**Calculated mean nearest-neighbour distance and density of crystals of space group P6/mmm**

For 8 crystals of space group P6/mmm, we calculated the mean nearest-neighbour distance and density with r2SCAN, using VASP, and the results are collected in the table below.

| crystal | mean nearest-neighbour distance (Å) | density (g/cm³) |
|---|---|---|
| ScNbB4 | 2.0185 | 5.256 |
| Y3ScB8 | 2.1292 | 4.725 |
| LuRu3B2 | 2.3155 | 10.735 |
| ZrNi6Si6 | 2.3678 | 6.458 |
| YGe2 | 2.7420 | 6.032 |
| BaSrPt10 | 2.7705 | 15.793 |
| LaPd2 | 2.8186 | 8.610 |
| PrHg2 | 3.0591 | 11.597 |

The density and the mean nearest-neighbour distance largely move together, so a higher density mostly comes with a larger mean nearest-neighbour distance. Compare LuRu3B2 with YGe2. The density is higher for LuRu3B2 (10.735 g/cm³ against 6.032 g/cm³), but the mean nearest-neighbour distance of LuRu3B2 is smaller (2.3155 Å against 2.7420 Å). Of all the entries, BaSrPt10 reaches the highest density, 15.793 g/cm³, whereas Y3ScB8 shows the lowest, 4.725 g/cm³.